## Sheets that contain iodine: minimum direct gap and ionisation energy

The following values of minimum direct gap and ionisation energy were calculated for 12 sheets that contain iodine with r2SCAN+D3(BJ), using GPAW.

```
crystal                   form  minimum direct gap (eV)  ionisation energy (eV)
LiAuI4                2 layers                    0.936                   6.368
HgI2                  5 layers                    1.672                   6.296
ZrIN                  2 layers                    1.738                   6.146
BiIO                  2 layers                    2.281                   6.590
CuI      turned 180°, I over I                    2.319                   4.942
SbAsI6            single layer                    2.349                   6.233
BiSbI6                2 layers                    2.449                   6.349
MgZnI4                2 layers                    2.732                   6.542
CdI2                  3 layers                    2.921                   6.610
YSbI6             single layer                    3.016                   6.491
MgI2                  4 layers                    4.683                   6.708
CaI2              single layer                    4.940                   7.042
```

As a rule, though with exceptions, the crystals with a higher ionisation energy also have a larger minimum direct gap. LiAuI4 and CuI run against this tendency: LiAuI4 has the higher ionisation energy (6.368 eV against 4.942 eV), yet its minimum direct gap is smaller (0.936 eV against 2.319 eV).

One more deviation occurs between BiIO and BiSbI6. Despite the higher ionisation energy of BiIO (6.590 eV, compared with 6.349 eV for BiSbI6), its minimum direct gap is smaller: 2.281 eV against 2.449 eV. At 7.042 eV, the ionisation energy of CaI2 is the highest in the set. That of CuI, 4.942 eV, is the lowest.